We calculate the mean nearest-neighbour distance and density of 17 crystals of space group R32 with SevenNet-l3i5, using SevenNet, and collect the results in the table below. We take the mean atomic mass from the formula, not from the calculations.

```
crystal        mean nearest-neighbour distance (Å)  mean atomic mass (u)  density (g/cm³)
SrSc2NbO6                                    2.028                    37              4.6
MgGeO3                                       1.955                    29              4.8
SrZrAl2O6                                    1.974                    33              5.2
LaYGa2O6                                     2.061                    46              6.5
CaZrAl2O6                                    1.950                    28              4.6
BaTi3O6                                      2.014                    38              5.2
CaSc2HfO6                                    2.039                    40              5.4
SrAl2SnO6                                    1.982                    36              5.5
Ti2NbPbO6                                    2.020                    49              6.8
LaYO3                                        2.321                    55              5.6
Ca6Ti2CoNiO12                                2.090                    29              4.0
SrHfTi2O6                                    2.020                    46              6.4
LaIn3B4O12                                   1.553                    36              5.0
KLiNb2O6                                     2.105                    33              4.3
AlGaO3                                       1.911                    29              5.1
BaZrAl2O6                                    2.015                    38              5.6
LaGa3B4O12                                   1.521                    29              4.7
```

For density, the values run between 4.0 g/cm³ for Ca6Ti2CoNiO12 and 6.8 g/cm³ for Ti2NbPbO6. As a rule, where the density is higher, the mean atomic mass is higher too. Compare AlGaO3 with SrSc2NbO6: AlGaO3 has the higher density, 5.1 g/cm³ against 4.6 g/cm³, while its mean atomic mass of 29 u is lower than the 37 u of SrSc2NbO6. A larger volume per atom explains why SrSc2NbO6 falls behind AlGaO3 in density despite heavier atoms. The volumes per atom are 13.2 Å³ for SrSc2NbO6 and 9.4 Å³ for AlGaO3. The tendency also fails for MgGeO3 and KLiNb2O6. MgGeO3 reaches a higher density than KLiNb2O6, 4.8 g/cm³ against 4.3 g/cm³, and still ends up with a lower mean atomic mass: 29 u compared with 33 u. With a volume per atom of 12.6 Å³ against 10.0 Å³, KLiNb2O6 spreads its mass over more space than MgGeO3 does. That is why it is less dense even with the heavier atoms. A mean density of 4.7 g/cm³ holds for the 3 crystals that contain calcium, against 5.4 g/cm³ for the remaining ones. Along CaZrAl2O6 4.6 g/cm³, SrZrAl2O6 5.2 g/cm³, BaZrAl2O6 5.6 g/cm³, where one element moves down its group, the density rises step by step. SrAl2SnO6 and LaYO3 show that a similar density (5.5 g/cm³ and 5.6 g/cm³) can go with clearly different mean atomic masses (36 u and 55 u).